Densities of states near the Fermi level across crystals that contain molybdenum

For 15 crystals that contain molybdenum we calculated the densities of states near the Fermi level with optB88-vdW in CP2K, and the results are gathered in the table below. The geometries were taken from an earlier relaxation with PBE+D3(BJ). The mean atomic mass is included for reference and is fixed by the formula, not by any calculation.

| crystal | mean atomic mass (u) | DOS within 0.2 eV of the Fermi level (states/eV per atom) |
|---|---|---|
| TaMo2SeS5 (Cm) | 68 | 0.316 |
| TaMoS4 (P-6m2) | 68 | 0.392 |
| ReMoSeS3 (P3m1) | 76 | 0.412 |
| ReMoTe2S2 (P3m1) | 100 | 0.443 |
| ReMoS4 (Cm) | 68 | 0.447 |
| ReMoSe2S2 (Pm) | 84 | 0.456 |
| NbMoSeS3 (P3m1) | 61 | 0.466 |
| TaMoSe4 (Cm) | 99 | 0.536 |
| TaMoSe2S2 (Pm) | 83 | 0.544 |
| ReMoSe4 (P-6m2) | 100 | 0.557 |
| ReMoS4 (P-6m2) | 68 | 0.569 |
| NbMoSe2S2 (Pm) | 68 | 0.592 |
| TiMoSe2S2 (Pm) | 61 | 0.608 |
| NbMoI2N2 (P-6m2) | 78 | 0.693 |
| NbMoN2Cl2 (P-6m2) | 48 | 0.818 |

Knowing the density of states near the Fermi level of a crystal here does not tell you much about its mean atomic mass, since the two are not related in any obvious way. A similar density of states near the Fermi level does not guarantee a similar mean atomic mass, as ReMoTe2S2 and ReMoS4 (Cm) show. Their density of states near the Fermi level values are 0.443 states/eV per atom and 0.447 states/eV per atom, but their mean atomic mass values are 100 u and 68 u.